# Crystals of three elements compared by formation energy and volume per atom

Calculations with PBE in GPAW 26.7.0 provide the formation energy and volume per atom of the 12 crystals of three elements shown in the table below. The mean atomic mass given in the table is not a result of the calculations but follows directly from the formula.

| crystal | structure | formation energy (eV/atom) | volume per atom (Å³) | mean atomic mass (u) |
|---|---|---|---|---|
| Ag2AuBi | F-43m | 0.091 | 21.269 | 155.42 |
| AlGaBi2 | P3m1 | 0.036 | 33.281 | 128.67 |
| GaFe6Pt | P4/mmm | -0.081 | 12.618 | 74.98 |
| WMo2C3 | R32 | -0.203 | 10.421 | 68.63 |
| Sn3Se2S | Immm | -0.415 | 26.720 | 91.02 |
| V2Se8I | I422 | -0.457 | 27.200 | 78.23 |
| ZrNbC | P3m1 | -0.576 | 15.407 | 65.38 |
| ZrSiTe | P4/nmm | -0.822 | 22.780 | 82.30 |
| Ti2MoB6 | R-3m | -0.840 | 8.592 | 28.50 |
| Zn2PbO4 | spinel | -1.110 | 12.626 | 57.42 |
| HfV3O8 | P2/m | -2.511 | 10.813 | 38.28 |
| TiNb3O8 | C2/m | -2.657 | 11.650 | 37.88 |

The table shows a broad tendency for the volume per atom to follow the mean atomic mass: where the mean atomic mass is higher, the volume per atom is usually larger too. Ag2AuBi departs from this tendency. Its mean atomic mass is higher than that of V2Se8I (155.42 u against 78.23 u), yet its volume per atom is smaller (21.269 Å³ against 27.200 Å³).

Within this set, the largest volume per atom belongs to AlGaBi2 (33.281 Å³), while the smallest volume per atom is found for Ti2MoB6 (8.592 Å³). The mean volume per atom is 11.696 Å³ among the 3 crystals that contain oxygen and 19.810 Å³ among those that do not.